Crystals that contain scandium: elastic constant C12, mean nearest-neighbour distance and formation energy

The following table contains calculated values: the elastic constant C12, mean nearest-neighbour distance and formation energy of 9 crystals that contain scandium, obtained with PET-OMat-S+D3(BJ) in UPET.

| crystal | C12 (GPa) | mean nearest-neighbour distance (Å) | formation energy (eV/atom) |
|---|---|---|---|
| Sc2GaIn2N5 (R3m) | 133 | 2.235 | -0.797 |
| ScAl2InN4 (P4/mmm) | 60 | 2.140 | -0.974 |
| Sc3In2N5 (I4/mmm) | 79 | 2.244 | -1.184 |
| YScInN3 (P3m1) | 108 | 2.313 | -1.285 |
| YSc3InN5 (I4mm) | 80 | 2.239 | -1.581 |
| Sc4InN5 (I4/mmm) | 85 | 2.224 | -1.661 |
| Sc4InN5 (I4/m) | 110 | 2.199 | -1.663 |
| ScGaCl6 (R3) | 19 | 2.403 | -1.881 |
| Y2Sc3N5 (I4/mmm) | 87 | 2.263 | -1.982 |

No clear connection between the elastic constant C12 and the mean nearest-neighbour distance can be seen among these crystals. Sc2GaIn2N5 shows the highest elastic constant C12 in the table (133 GPa), while the lowest belongs to ScGaCl6 (19 GPa).